### Crystals that contain lithium, with calculated birefringence and minimum optical phonon frequency

The table below lists the birefringence and minimum optical phonon frequency of 7 crystals that contain lithium, all calculated with r2SCAN+D3(BJ) in the unnamed code.

```
crystal,structure,"birefringence, extraordinary less ordinary index",min. optical phonon at Γ (cm⁻¹)
Li2O,antifluorite,0.0000,485.25
LiHO,P4/nmm,-0.0281,291.74
LiNbO3,R-3,-0.3867,176.85
KLiSe,P4/nmm,-0.0416,94.25
LiTaO2,P6_3/mmc,-1.1509,57.64
LiScO2,R-3m,-0.2711,-145.70
LiTaO3,cubic perovskite,0.0000,-226.37
```

No clear relation between the minimum optical phonon frequency and the birefringence is apparent in this table. In the table of phonon frequencies, negative values denote imaginary frequencies. Where these appear, the structure is not stable in the form given.